Formation energy and mean nearest-neighbour distance of crystals of space group P2_1/m

For 15 crystals of space group P2_1/m, the table reports the formation energy and mean nearest-neighbour distance. These are calculated values: MACE 0.3.16 was used with MACE-MPA-0+D3(BJ) throughout. The mean atomic mass needs no calculation. It is given by the formula of each crystal. Whether each of these crystals can be made is not something these calculations can show. Some exist only on paper.

| crystal | formation energy (eV/atom) | mean nearest-neighbour distance (Å) | mean atomic mass (u) |
|---|---|---|---|
| MgSnO2 | −2.00 | 2.0419 | 43.75 |
| LuAlO3 | −3.42 | 1.9774 | 49.99 |
| ZnSnO2 | −1.38 | 2.0963 | 54.02 |
| HfS3 | −1.38 | 2.3318 | 68.67 |
| ZrTiS4 | −1.46 | 2.4873 | 44.56 |
| Sc2Si2O7 | −3.34 | 1.7012 | 23.46 |
| CdBiClO2 | −1.42 | 2.2629 | 77.77 |
| CsPH2O4 | −2.06 | 1.4737 | 28.74 |
| ZrTiSe4 | −1.16 | 2.6243 | 75.83 |
| HfSnO4 | −2.78 | 2.0572 | 60.20 |
| Y2Si2O7 | −3.45 | 1.7366 | 31.45 |
| RbHfAgTe3 | −0.76 | 2.9412 | 125.77 |
| La2Si2O7 | −3.45 | 1.7650 | 40.54 |
| BaCSNCl | −1.29 | 2.0156 | 46.17 |
| CdSnO2 | −1.28 | 2.1406 | 65.78 |

Crystals with a larger mean nearest-neighbour distance mostly have a higher mean atomic mass as well, though not in every case. Not every pair follows the trend. ZrTiS4, whose mean nearest-neighbour distance is larger than that of HfSnO4 (2.4873 Å versus 2.0572 Å), has a mean atomic mass of 44.56 u, which is lower than the 60.20 u found for HfSnO4. The mean nearest-neighbour distance increases step by step along Sc2Si2O7 1.7012 Å, Y2Si2O7 1.7366 Å, La2Si2O7 1.7650 Å, where one element is exchanged for the one below it in the same group. The largest mean nearest-neighbour distance in the table belongs to RbHfAgTe3, at 2.9412 Å. The smallest belongs to CsPH2O4, at 1.4737 Å.